# Effective electron mass and volume per atom of crystals that contain caesium

We collect here the effective electron mass and volume per atom of 12 crystals that contain caesium. r2SCAN calculations in the unnamed code provide every value.

```
crystal        structure  electron mass (mₑ)  volume per atom (Å³)
CsLiCdF4          P4/mmm               0.582                19.684
Cs2PtCl5F           I4mm               1.068                29.610
Cs2Pb2IBr2Cl3       Pmm2               0.264                40.734
Cs3Na2Br5         I4/mmm               0.404                41.350
Cs2Rb3KBr6          Cmmm               0.338                36.509
Cs12Br5Cl3O2         R32               0.403                41.823
Cs3Bi              Fm-3m               0.159                51.391
CsCl           CsCl type               0.565                35.488
CsRbSnCl6          F-43m               0.569                30.691
Cs3AlF6            Fm-3m               0.440                19.881
CsAsH2O4          P2_1/m               0.505                15.555
Cs2RbSn3I9         P-3m1               0.087                48.058
```

The volume per atom and the effective electron mass mostly move in opposite directions in this table. One exception involves Cs2PtCl5F and CsAsH2O4. Although Cs2PtCl5F has the larger volume per atom, with 29.610 Å³ against 15.555 Å³, its effective electron mass of 1.068 mₑ is larger than that of CsAsH2O4, 0.505 mₑ. Cs3Bi has the largest volume per atom in the table, 51.391 Å³, and CsAsH2O4 the smallest, 15.555 Å³.